Phosphorus-doped crystals with their calculated gap between filled and empty levels and maximum atomic spin moment

Listed are 9 phosphorus-doped crystals and their gap between filled and empty levels and maximum atomic spin moment. The calculations used PBE and were carried out in VASP. The structures come from an earlier relaxation with PBEsol.

<table>
<tr><th>crystal</th><th>crystal structure</th><th>defect</th><th>gap between filled and empty levels (eV)</th><th>max. spin moment of an atom (μB)</th></tr>
<tr><td>PbTiO3</td><td>Pmm2</td><td>P-doped, +0.75% biaxial strain in the (100) plane, cell of 30 atoms</td><td>0.0</td><td>0.230</td></tr>
<tr><td>ZrSn3S8</td><td>R-3m</td><td>P-doped, cell of 24 atoms</td><td>0.0</td><td>0.202</td></tr>
<tr><td>TiSiC2</td><td>P3m1</td><td>P-doped, cell of 48 atoms</td><td>0.0</td><td>0.185</td></tr>
<tr><td>MgZn7O8</td><td>P3m1</td><td>P-doped, cell of 48 atoms</td><td>0.0</td><td>0.257</td></tr>
<tr><td>Na3SbO3</td><td>I-43m</td><td>P-doped, cell of 28 atoms</td><td>0.2</td><td>0.202</td></tr>
<tr><td>Al3GaO6</td><td>Cm</td><td>P-doped, cell of 30 atoms</td><td>0.3</td><td>0.276</td></tr>
<tr><td>SnO2</td><td>I4_1/amd</td><td>P-doped, cell of 30 atoms</td><td>0.5</td><td>0.386</td></tr>
<tr><td>ZrO2</td><td>P2_1/c</td><td>P-doped, cell of 24 atoms</td><td>0.7</td><td>0.309</td></tr>
<tr><td>GeO2</td><td>I4_1/amd</td><td>P-doped, cell of 30 atoms</td><td>0.9</td><td>0.400</td></tr>
</table>

In most pairs of crystals, the one with the larger gap between filled and empty levels also has the larger maximum atomic spin moment. Not every crystal fits. P-doped Na3SbO3 has the larger gap between filled and empty levels (0.2 eV, against 0.0 eV for P-doped MgZn7O8) but the smaller maximum atomic spin moment (0.202 μB, against 0.257 μB).